Volume per atom and band gap: values for crystals of space group Cm that contain sulfur

The following entries cover 6 crystals of space group Cm that contain sulfur. Their volume per atom and band gap are calculated values, obtained with r2SCAN in GPAW. The column of mean atomic mass is fixed by the formula of each crystal and is not a computed result.

| crystal | mean atomic mass (u) | volume per atom (Å³) | band gap (eV) |
|---|---|---|---|
| Cd6Te4SeS | 108 | 32.1 | 0.782 |
| Na2CdSnSe3S | 68 | 29.5 | 1.340 |
| Hg4TeSeS2 | 134 | 29.3 | 0.000 |
| Cd4TeSeS2 | 90 | 28.4 | 0.882 |
| Zn4TeSeS2 | 67 | 22.3 | 1.478 |
| CdCu2SiSeS3 | 55 | 19.9 | 1.224 |

The volume per atom ranges from 19.9 Å³ for CdCu2SiSeS3 to 32.1 Å³ for Cd6Te4SeS. A larger volume per atom generally goes with a higher mean atomic mass in this table, with some exceptions. One exception is Cd6Te4SeS: its volume per atom of 32.1 Å³ is larger than the 29.3 Å³ of Hg4TeSeS2, but its mean atomic mass, 108 u, is lower than that of Hg4TeSeS2, 134 u. The volume per atom increases steadily along the series Zn4TeSeS2 22.3 Å³, Cd4TeSeS2 28.4 Å³, Hg4TeSeS2 29.3 Å³, in which one element is replaced by the next below it in its group. With a volume per atom of 29.5 Å³, Na2CdSnSe3S nearly matches Hg4TeSeS2 (29.3 Å³). Its mean atomic mass of 68 u, however, is clearly different from the 134 u of Hg4TeSeS2.